### Calculated volume per atom, elastic constant C33, density and formation energy of crystals of space group P4/mmm

In this exercise we examine 11 crystals of space group P4/mmm. The table reports their volume per atom, elastic constant C33, density and formation energy, each calculated with MACE-MPA-0 as implemented in MACE 0.3.16.

| crystal | volume per atom (Å³) | C33 (GPa) | density (g/cm³) | formation energy (eV/atom) |
|---|---|---|---|---|
| TiTaNb2C4 | 11.0 | 665.8 | 8.69 | −0.682 |
| Fe4Co3Rh | 12.2 | 292.8 | 8.55 | −0.040 |
| Fe2Ni3Pt | 12.2 | 282.6 | 10.91 | −0.056 |
| CoNi2PtRu4 | 13.1 | 395.5 | 12.33 | 0.151 |
| NbGaCo2 | 13.2 | 254.0 | 8.85 | −0.235 |
| TiNi2W | 13.3 | 272.3 | 10.90 | −0.092 |
| Al2CuRh | 13.3 | 222.7 | 6.88 | −0.657 |
| BaSrTa2O6 | 13.7 | 320.3 | 8.25 | −3.005 |
| Nb2MnFe | 14.4 | 302.5 | 8.54 | −0.106 |
| TiVSi2 | 15.0 | 288.9 | 4.29 | −0.234 |
| Cs2BrCl | 39.6 | 31.9 | 4.00 | −1.948 |

A general tendency may be observed here: the higher the formation energy, the higher, as a rule, the density. One exception is TiVSi2. Its formation energy of −0.234 eV/atom exceeds the −0.682 eV/atom of TiTaNb2C4, while its density, at 4.29 g/cm³, is lower than that of TiTaNb2C4, at 8.69 g/cm³.

A further exception should be recorded. Of Fe4Co3Rh and NbGaCo2, it is Fe4Co3Rh that has the higher formation energy (−0.040 eV/atom, compared with −0.235 eV/atom for NbGaCo2). Nevertheless, its density is lower, with 8.55 g/cm³ for Fe4Co3Rh and 8.85 g/cm³ for NbGaCo2. Of the crystals in the table, CoNi2PtRu4 has the highest formation energy, at 0.151 eV/atom, and BaSrTa2O6 the lowest, at −3.005 eV/atom. Grouping the table, we obtain a mean formation energy of 0.001 eV/atom for the 3 crystals that contain nickel and of −0.863 eV/atom for all others.